# Summary of work function and density of states near the Fermi level in films with (100) faces

For 15 films with (100) faces, we calculated the work function and density of states near the Fermi level with PBEsol, using VASP 6.6.1, and collect the results here.

| crystal | crystal structure | film | work function (eV) | DOS within 0.2 eV of the Fermi level (states/eV per atom) |
|---|---|---|---|---|
| Ge3C(100) | P-4m2 | 9.1 Å | 4.606 | 0.22 |
| VO2(100) | rutile | 4.6 Å | 5.440 | 0.39 |
| PtBi2(100) | I4/mmm | 5.1 Å | 4.077 | 0.52 |
| Hf2Nb3W3Si6Ge4(100) | – | 12 Å, Hf at the surface | 3.268 | 0.55 |
| CsCoCuS2(100) | I-4m2 | 3.8 Å | 4.033 | 0.59 |
| VReSi4(100) | C2/m | 7.7 Å | 4.503 | 0.68 |
| Th2Co3NiAs4(100) | – | 8 Å, Ni at the surface | 4.147 | 0.68 |
| KCo2SbAs(100) | I4mm | 7.6 Å | 3.563 | 0.68 |
| Hf2In5(100) | – | 10 Å, In at the surface | 3.847 | 0.74 |
| LaRu2Si2(100) | I4/mmm | 8.4 Å | 4.269 | 0.74 |
| CuPt(100) | C2/m | 10.6 Å | 4.874 | 0.86 |
| Nb2MnCrP2(100) | Pmn2_1 | 7.0 Å | 4.291 | 0.91 |
| WMo3N2(100) | Imm2 | 4.2 Å | 3.960 | 0.92 |
| TaW(100) | Cmmm | 12.8 Å | 4.082 | 0.98 |
| FeCo8(100) | I4/mmm | 3.7 Å | 4.455 | 1.58 |

Here the density of states near the Fermi level does not follow the work function in any obvious way. VReSi4(100) and FeCo8(100) have nearly the same work function (4.503 eV and 4.455 eV) but clearly different densities of states near the Fermi level (0.68 states/eV per atom and 1.58 states/eV per atom). Of all entries, FeCo8(100) has the highest density of states near the Fermi level, at 1.58 states/eV per atom, and Ge3C(100) the lowest, at 0.22 states/eV per atom.